Here we collect the formation energy and volume per atom of 7 crystals that contain tungsten. Every value was calculated with revPBE, using GPAW 26.7.0.

| crystal | structure | formation energy (eV/atom) | volume per atom (Å³) |
|---|---|---|---|
| TaW3 | Pm-3n | 0.108 | 17.075 |
| W2SiGe | P-6m2 | 0.088 | 15.755 |
| W2SiC | P-6m2 | 0.004 | 12.843 |
| NbW2 | P-3m1 | −0.064 | 16.777 |
| WSiGe | I4mm | −0.080 | 14.706 |
| VWC2 | Pmm2 | −0.131 | 10.087 |
| TiWC | P3m1 | −0.493 | 12.763 |

- Of all the crystals in the table, TaW3 has the highest formation energy at 0.108 eV/atom, while TiWC has the lowest formation energy at −0.493 eV/atom.
- A larger volume per atom mostly goes with a higher formation energy here, although the trend is not strict.
- Not every crystal fits, though. NbW2 has a larger volume per atom than W2SiGe (16.777 Å³ against 15.755 Å³), yet a lower formation energy (−0.064 eV/atom against 0.088 eV/atom).
- If we split the table, the 3 crystals that contain carbon come to a mean formation energy of −0.207 eV/atom, against 0.013 eV/atom for all others.

As a rule, volumes from revPBE are slightly larger than measured, so the densities it gives are slightly lower than measured.